## Point defects in crystals that contain silicon compared by substitution energy, change in volume per atom and distance to the site's neighbours

Calculations with PET-OMAD-S in UPET give the substitution energy, change in volume per atom and distance to the site's neighbours of the 10 point defects in crystals that contain silicon collected in the table.

```
crystal,crystal structure,defect,substitution energy (eV),change in volume (%),mean distance to neighbours (Å)
SiGe3,R3m,"Sb-doped, cell of 28 atoms",0.72,2.0,2.61
Si3Ge5,Cm,"In-doped, cell of 32 atoms",0.65,1.8,2.56
Si5Ge,C2/m,"Sb-doped, cell of 36 atoms",0.73,1.6,2.58
SiGe,Pmm2,"As-doped, cell of 24 atoms",0.44,0.4,2.46
Zr2Si,I4/mcm,"As-doped, cell of 24 atoms",-0.47,0.3,2.79
ZrPtSi2,Pmn2_1,"Ir-doped, cell of 32 atoms",-0.07,-0.2,2.53
Si3Ge,R3m,"P-doped, +1.5% biaxial strain in the (0001) plane, cell of 28 atoms",0.28,-0.2,2.41
SiGe7,R3m,"P-doped, cell of 32 atoms",0.38,-0.3,2.43
SiGe4Sn,P3m1,"In-doped, cell of 24 atoms",0.33,-0.4,2.57
Si3Ge2C,P3m1,"B-doped, cell of 24 atoms",-0.15,-4.0,1.63
```

No crystal in the table exceeds Sb-doped SiGe3 in change in volume per atom, which reaches 2.0 % there, and none falls below B-doped Si3Ge2C, at -4.0 %. By and large, substitution energy and change in volume per atom rise together in this table, with a higher substitution energy usually meaning a larger change in volume per atom. The tendency has exceptions. One is In-doped SiGe4Sn, which has a higher substitution energy than As-doped Zr2Si (0.33 eV against -0.47 eV) but a change in volume per atom of -0.4 %, smaller than the 0.3 % of As-doped Zr2Si. Defect energies here refer to neutral defects, where atoms are exchanged with the pure elements.